## Crystals of space group Cm that contain nitrogen, mean nearest-neighbour distance, density and minimum direct gap

Calculated values of the mean nearest-neighbour distance, density and minimum direct gap follow for 6 crystals of space group Cm that contain nitrogen. The method is PBEsol, and the program is VASP. The mean atomic mass comes from the formula alone, not from the calculations.

```
crystal     mean nearest-neighbour distance (Å)  density (g/cm³)  mean atomic mass (u)  minimum direct gap (eV)
GaSb2N3                                    1.99            6.040                  59.2                    0.879
Y2GaN3                                     2.09            5.286                  48.3                    1.736
GaB2SbN2                                   1.68            4.486                  40.2                    0.435
BaSr3Si4N8                                 1.95            4.621                  39.0                    2.761
Al3Ga4P3N4                                 2.02            4.207                  36.3                    0.295
YAl2GaN4                                   1.94            4.486                  33.6                    2.658
```

In the table, GaSb2N3 has the highest density, at 6.040 g/cm³, and Al3Ga4P3N4 has the lowest density, at 4.207 g/cm³. Crystals with a higher mean atomic mass mostly have a higher density as well. Compare GaB2SbN2 with BaSr3Si4N8: the mean atomic mass is 40.2 u and 39.0 u, so GaB2SbN2 has the higher mean atomic mass. The density of GaB2SbN2 (4.486 g/cm³) is nevertheless lower than that of BaSr3Si4N8 (4.621 g/cm³). The lower density of GaB2SbN2 comes from the room its atoms occupy (14.88 Å³ per atom, against 14.03 Å³ for BaSr3Si4N8). Its mean atomic mass is higher, but density is mean atomic mass divided by volume per atom, and here the volume ratio is the greater.